# Crystals that contain boron: elastic constant C44 and elastic constant C33

This table holds elastic constant C44 and elastic constant C33 for 8 crystals that contain boron, each obtained from MACE-MPA-0 calculations run in MACE.

```
crystal    structure  C44 (GPa)  C33 (GPa)
InBAsN           R3m         12     142.76
LaY3B4O12        R32         19     145.66
Al2CoB6         R-3m         20     313.33
HfCoB          P-62m        133     330.77
Al2NiB6         R-3m         13     360.44
TiTaB2          R-3m        180     365.12
NbV2B2C        P-3m1        204     436.43
TiTaB2        P4/mmm        104     551.45
```

The elastic constant C33 ranges from 142.76 GPa for InBAsN to 551.45 GPa for TiTaB2 (P4/mmm). The elastic constant C33 and the elastic constant C44 tend to increase together across the table. Al2NiB6 and Al2CoB6 go against this: Al2NiB6 has the higher elastic constant C33 (360.44 GPa against 313.33 GPa), yet its elastic constant C44 is lower, 13 GPa against 20 GPa. Al2NiB6 and TiTaB2 (R-3m) have nearly the same elastic constant C33, 360.44 GPa and 365.12 GPa, but clearly different elastic constants C44, 13 GPa and 180 GPa. These results say nothing about whether each crystal can be made. Some exist only on paper so far.